Calculations with r2SCAN in GPAW were carried out for 9 sheets that contain chromium. The resulting maximum atomic spin moment and mean nearest-neighbour distance are summarized in the table.

```
crystal     max. spin moment of an atom (μB)  mean nearest-neighbour distance (Å)
CrCl3                                  2.750                               2.3516
Cr2AsPS8                               2.783                               2.1609
VCrCl6                                 2.789                               2.3589
CrPS4                                  2.793                               2.1075
Cr2Br3Cl3                              2.819                               2.4171
CrSBr                                  2.834                               2.4344
Cr2IBr3Cl2                             2.848                               2.4639
Cr2I2Br3Cl                             2.883                               2.5163
Cr2I3Br3                               2.918                               2.6094
```

A broad positive relation between mean nearest-neighbour distance and maximum atomic spin moment is seen: the crystals with a larger mean nearest-neighbour distance mostly show a larger maximum atomic spin moment. An exception to this tendency is provided by CrCl3 and CrPS4: CrCl3 has the larger mean nearest-neighbour distance of the two (2.3516 Å against 2.1075 Å), yet its maximum atomic spin moment (2.750 μB) is smaller than that of CrPS4 (2.793 μB). Values of the maximum atomic spin moment range from 2.750 μB for CrCl3 to 2.918 μB for Cr2I3Br3. The 3 crystals that contain iodine have a mean maximum atomic spin moment of 2.883 μB, compared with 2.795 μB for the remaining crystals.